Calculated minimum direct gap and effective hole mass for 9 crystals of three elements. Method: r2SCAN. Code: Quantum ESPRESSO 7.5. Relaxation was done separately, with PBEsol. Mean atomic mass is not a calculated result. It follows from the formula.

| crystal | mean atomic mass (u) | minimum direct gap (eV) | hole mass (mₑ) |
|---|---|---|---|
| NaLiH2 (P4/mmm) | 7.99 | 4.591 | 0.736 |
| CaTiO3 (R3m) | 27.19 | 3.567 | 1.234 |
| YAlN2 (P3m1) | 35.98 | 2.843 | 2.053 |
| LiNbCl6 (R-3) | 39.07 | 2.567 | 1.552 |
| Y4N3F3 (C2) | 45.46 | 2.283 | 2.315 |
| NaAgBr2 (P4/mmm) | 72.67 | 3.232 | 0.601 |
| SrICl (half-Heusler) | 83.32 | 4.833 | 0.904 |
| LaIO (P4/nmm) | 93.94 | 4.338 | 0.716 |
| NaAg3I4 (P-43m) | 106.78 | 2.247 | 0.611 |

For minimum direct gap, SrICl is at the top with 4.833 eV and NaAg3I4 at the bottom with 2.247 eV. Checked effective hole mass against minimum direct gap. No clear relation in this set.